Computed density and mean nearest-neighbour distance of crystals of three elements

The following table holds the density and mean nearest-neighbour distance of 14 crystals of three elements. All values come from calculations with PBEsol in SIESTA.

| crystal | density (g/cm³) | mean nearest-neighbour distance (Å) |
|---|---|---|
| AlCoW (P3_112) | 11.265 | 2.5898 |
| Pd3Bi2Te2 (R-3m) | 10.482 | 2.7635 |
| Hf3SnO8 (Pmmm) | 10.002 | 2.1830 |
| GaAuTe2 (I4/mcm) | 9.336 | 2.8588 |
| Ag2HCl (R-3m) | 7.145 | 2.3360 |
| BiSbSe3 (R3m) | 7.131 | 2.8924 |
| BaNi2P2 (I4/mmm) | 5.911 | 2.4503 |
| CdPbS2 (P3m1) | 5.382 | 2.6114 |
| CaMn2Sb2 (P-3m1) | 5.377 | 2.7222 |
| NaZnAs (P4/nmm) | 4.599 | 2.7178 |
| MgCuF3 (cubic perovskite) | 4.148 | 2.0957 |
| Ti2AlN3 (P6_3mc) | 3.965 | 1.9356 |
| CaBrCl (half-Heusler) | 3.201 | 2.9696 |
| Si14GeC (P-42m) | 2.624 | 2.2314 |

Comparing the mean nearest-neighbour distance with the density, we see no consistent pattern. Among the crystals, CaBrCl reaches the largest mean nearest-neighbour distance with 2.9696 Å, while Ti2AlN3 shows the smallest mean nearest-neighbour distance with 1.9356 Å. Pd3Bi2Te2 and CaMn2Sb2 have nearly the same mean nearest-neighbour distance (2.7635 Å and 2.7222 Å), but clearly different values of the density (10.482 g/cm³ and 5.377 g/cm³).